This table lists the distance to the site's neighbours and change in volume per atom of 15 point defects in crystals that contain sulfur, which I calculated with PET-OMat-S in UPET 0.3.1.

```
crystal,crystal structure,defect,mean distance to neighbours (Å),change in volume (%)
PbS,rock salt,"C-doped, cell of 32 atoms",2.70,-2.65
Cd2SeS,P-4m2,12.5% Mn,2.51,-2.10
Zn3CdSO3,Pm,"Ga-doped, +1.5% biaxial strain in the (001) plane, cell of 32 atoms",2.04,-1.69
InAgS2,P3m1,"Ti-doped, cell of 36 atoms",2.36,-1.00
Pb4TeSeS2,R3m,"As-doped, cell of 32 atoms",3.01,-0.53
ScZrAgS4,Imma,"Cl-doped, cell of 28 atoms",2.77,0.47
MgZn4SeS4,R3m,"P-doped, cell of 30 atoms",2.36,0.54
Sn2SeS3,R-3m,"As-doped, cell of 24 atoms",2.72,1.09
Cd3SeS2,P3m1,"Te-doped, cell of 36 atoms",2.80,1.18
Sr4Se3S,R-3m,"P-doped, cell of 32 atoms",3.04,1.27
MgCdSeS,Pmm2,"Te-doped, cell of 32 atoms",2.78,1.44
Ga2Cu2SeS3,C2,25% Pd,2.42,1.68
NiS,NiAs type,5.56% Au,2.59,2.60
Cu2ZnSnS4,I-4,"Hg-doped, cell of 32 atoms",2.57,3.07
ZrWS2,Pmm2,25% Se,2.60,3.40
```

Across this table, the distance to the site's neighbours shows no clear dependence on the change in volume per atom. Of all the crystals here, P-doped Sr4Se3S has the largest distance to the site's neighbours (3.04 Å) and Ga-doped Zn3CdSO3 the smallest distance to the site's neighbours (2.04 Å).